# Crystals that contain oxygen: static permittivity, band gap, electronic permittivity and density

For 15 crystals that contain oxygen, the static permittivity, band gap, electronic permittivity and density were calculated with r2SCAN using the unnamed code, and the results are collected in the following table.

| crystal | static relative permittivity | band gap (eV) | electronic relative permittivity | density (g/cm³) |
|---|---|---|---|---|
| BeO (wurtzite) | 7 | 8.6 | 2.948 | 3.0 |
| NaYO2 (R-3m) | 13 | 5.2 | 3.349 | 4.3 |
| LiNbO3 (R-3) | 22 | 4.4 | 4.153 | 4.4 |
| KNbO3 (R3m) | 33 | 2.8 | 4.873 | 4.6 |
| NbAl2SbO8 (Cm) | 12 | 3.8 | 3.663 | 4.7 |
| NbGaO4 (C2/m) | 15 | 4.0 | 4.213 | 5.0 |
| ZnO2 (Pa-3) | 10 | 2.9 | 3.792 | 5.6 |
| HfTi3O8 (Amm2) | 39 | 3.3 | 5.448 | 5.6 |
| ZrO2 (Pca2_1) | 26 | 4.4 | 5.040 | 6.0 |
| CdSiO3 (R-3) | 12 | 3.1 | 3.804 | 6.1 |
| GaCuO2 (R-3m) | 10 | 1.3 | 5.471 | 6.3 |
| SrSnO3 (R-3c) | 21 | 2.6 | 3.964 | 6.4 |
| GeSnO4 (P2/c) | 13 | 2.4 | 4.190 | 6.8 |
| GaIn3O6 (R3) | 13 | 2.0 | 4.399 | 7.1 |
| Rb2KTa3O9 (P3m1) | 80 | 2.8 | 4.835 | 7.6 |

The values of density span the interval between BeO, at 3.0 g/cm³, and Rb2KTa3O9, at 7.6 g/cm³. As a rule, though not without exceptions, the crystals whose band gap is larger are those whose density is lower.

Not every pair follows this rule. With 4.4 eV against 2.8 eV, ZrO2 has a larger band gap than KNbO3, but its density is higher: 6.0 g/cm³ compared with 4.6 g/cm³. Grouping the table shows a difference in density: a mean of 4.7 g/cm³ for the 4 crystals that contain niobium, and 5.9 g/cm³ for the rest.